# Mean nearest-neighbour distance, surface energy and density of states near the Fermi level in films that contain ruthenium

None of the numbers in this table were measured. They are the mean nearest-neighbour distance, surface energy and density of states near the Fermi level of 12 films that contain ruthenium, computed with PBE in VASP 6.6.1.

| crystal | crystal structure | film | mean nearest-neighbour distance (Å) | surface energy (J/m²) | DOS within 0.2 eV of the Fermi level (states/eV per atom) |
|---|---|---|---|---|---|
| ZnRuB4(110) | Pmm2 | 4.9 Å | 1.83 | 0.69 | 0.27 |
| RuSi(110) | CsCl type | 12.5 Å | 2.50 | 1.60 | 0.31 |
| PdRuSi4(11-20) | R-3m | 6.1 Å | 2.42 | 1.15 | 0.45 |
| LaPdRuSn2(100) | I-4m2 | 4.5 Å | 2.59 | 0.83 | 0.58 |
| ScTaRu2Si2(100) | Pmn2_1 | 4.0 Å | 2.47 | 2.10 | 0.70 |
| Al2CoRu(110) | Heusler | 10.4 Å | 2.52 | 2.26 | 0.76 |
| BaRu2As2(101) | I4/mmm | 7.9 Å | 2.62 | 1.21 | 0.94 |
| IrRu(10-11) | R-3m | 7.0 Å | 2.62 | 2.66 | 1.12 |
| RuMo(11-20) | WC type | 4.2 Å | 2.54 | 2.60 | 1.36 |
| RhRu2(0001) | CdI2 type | 13.2 Å | 2.65 | 2.84 | 1.40 |
| AlAgRhRu(110) | F-43m | 8.7 Å | 2.60 | 1.50 | 1.44 |
| CoIrRu2(100) | I4/mmm | 3.7 Å | 2.44 | 2.79 | 2.03 |

There is a general tendency in the table for a higher density of states near the Fermi level to go along with a higher surface energy. Compare AlAgRhRu(110) and Al2CoRu(110): the density of states near the Fermi level is higher for AlAgRhRu(110) (1.44 states/eV per atom, against 0.76 states/eV per atom), while the surface energy is lower (1.50 J/m², against 2.26 J/m²). The 3 crystals that contain silicon have a mean density of states near the Fermi level of 0.49 states/eV per atom, while the rest average 1.10 states/eV per atom.